None of the numbers in this table were measured. They are the band gaps of 10 crystals of space group P6_222, computed with PBEsol in Quantum ESPRESSO 7.5. The crystal structures used here had been relaxed beforehand with a different method, PBE. Unlike the other columns, the mean atomic mass requires no calculation of the crystal. The formula alone fixes it.

```
crystal  mean atomic mass (u)  band gap (eV)
WPb2                   199.41          0.000
WSi2                    80.00          0.000
TaSi2                   79.04          0.000
SnO2                    50.24          1.779
NbSi2                   49.69          0.000
GeO2                    34.88          2.988
TiO2                    26.62          3.323
SiO2                    20.03          5.480
BeF2                    15.67          8.067
CO2                     14.67          6.117
```

There is a general tendency in the table for a larger band gap to go along with a lower mean atomic mass. One exception is SnO2. Its band gap of 1.779 eV is larger than the 0.000 eV of NbSi2, but its mean atomic mass, at 50.24 u, is higher than that of NbSi2, at 49.69 u. Along CO2 6.117 eV, SiO2 5.480 eV, GeO2 2.988 eV, SnO2 1.779 eV, which differ only in one element taken from successive rows of the same group, the band gap decreases throughout.